The table below lists the band gap and mean nearest-neighbour distance of 13 crystals of 5 elements, all calculated with LDA in CP2K 2026.2.

```
crystal,band gap (eV),mean nearest-neighbour distance (Å)
Ge2Sn2TeSe3S4 (P3m1),0.000,2.575
MgZnGaAgS4 (I-4),1.615,2.322
AlGa3SbPN2 (Cm),0.000,2.049
Al2GaInSb2As2 (Pm),0.213,2.512
Co3Ni3Sn4Te3S (Cm),0.000,2.392
Al2In2SbAsP2 (Pm),0.417,2.460
Sc2SbAsTe2Se4 (Pm),0.339,2.701
ZrSi2GeN4O2 (P1),3.294,1.717
Y2Sc6AlInN10 (Pm),0.246,2.210
Al2Ga2AsPN2 (P2),0.000,2.066
ZnHg3Te2SeS (Cm),0.000,2.544
AlGaIn2AsP3 (Cm),0.920,2.416
Al2In4AsPN4 (Cm),0.000,2.073
```

There is no obvious tendency linking band gap and mean nearest-neighbour distance among these crystals.

Band gaps calculated with LDA are usually smaller than measured ones.